## Crystals of space group P3m1: elastic constant C44, elastic constant C12 and elastic constant C13

Below are 17 crystals of space group P3m1. The columns give their elastic constant C44, elastic constant C12 and elastic constant C13. These values come from PET-OMat-S calculations in UPET 0.3.1.

```json
[
  {"crystal": "Al2InBi3", "C44 (GPa)": 15, "C12 (GPa)": 23.58, "C13 (GPa)": 18.75},
  {"crystal": "Al6SbAs5", "C44 (GPa)": 33, "C12 (GPa)": 37.82, "C13 (GPa)": 32.16},
  {"crystal": "Zn4Cd4SeS7", "C44 (GPa)": 20, "C12 (GPa)": 43.23, "C13 (GPa)": 37.99},
  {"crystal": "MnCoNi2", "C44 (GPa)": 72, "C12 (GPa)": 114.14, "C13 (GPa)": 52.42},
  {"crystal": "In2Ni2Bi", "C44 (GPa)": 5, "C12 (GPa)": 62.88, "C13 (GPa)": 60.98},
  {"crystal": "In3Ag5Au4", "C44 (GPa)": 13, "C12 (GPa)": 77.76, "C13 (GPa)": 61.32},
  {"crystal": "Al2B2P3N", "C44 (GPa)": 64, "C12 (GPa)": 45.52, "C13 (GPa)": 63.13},
  {"crystal": "InNi3AgBi", "C44 (GPa)": 21, "C12 (GPa)": 102.21, "C13 (GPa)": 72.57},
  {"crystal": "Co3NiCu8Ag4", "C44 (GPa)": 38, "C12 (GPa)": 117.45, "C13 (GPa)": 81.79},
  {"crystal": "AlGa4BN6", "C44 (GPa)": 86, "C12 (GPa)": 248.41, "C13 (GPa)": 93.55},
  {"crystal": "Co2AgIr", "C44 (GPa)": 45, "C12 (GPa)": 144.00, "C13 (GPa)": 98.06},
  {"crystal": "Co3IrRu3", "C44 (GPa)": 109, "C12 (GPa)": 155.11, "C13 (GPa)": 133.72},
  {"crystal": "Zr3Al2W3C4", "C44 (GPa)": 138, "C12 (GPa)": 102.50, "C13 (GPa)": 136.69},
  {"crystal": "TaNbCr2C2", "C44 (GPa)": 67, "C12 (GPa)": 130.49, "C13 (GPa)": 139.62},
  {"crystal": "CoNi2W2Si4", "C44 (GPa)": 87, "C12 (GPa)": 139.69, "C13 (GPa)": 155.34},
  {"crystal": "CoIrRuSi6", "C44 (GPa)": 58, "C12 (GPa)": 116.93, "C13 (GPa)": 157.38},
  {"crystal": "TaMo2CN2", "C44 (GPa)": 166, "C12 (GPa)": 199.57, "C13 (GPa)": 194.46}
]
```

The elastic constant C12 mostly grows with the elastic constant C13. A few crystals may break this pattern. Compare CoIrRuSi6 with AlGa4BN6. The elastic constant C13 is higher for CoIrRuSi6, at 157.38 GPa against 93.55 GPa. The elastic constant C12 of CoIrRuSi6, 116.93 GPa, is nevertheless lower than that of AlGa4BN6, 248.41 GPa. Another exception follows from Al2B2P3N and MnCoNi2. For Al2B2P3N, the elastic constant C13 is 63.13 GPa. For MnCoNi2, it is 52.42 GPa. So Al2B2P3N has the higher elastic constant C13. The elastic constant C12 of Al2B2P3N, however, is lower: 45.52 GPa against 114.14 GPa. 3 crystals contain carbon. Their mean elastic constant C13 is 156.92 GPa. The mean for the others is 79.94 GPa. TaMo2CN2 has the highest elastic constant C13 in the table, at 194.46 GPa. Al2InBi3 has the lowest, at 18.75 GPa.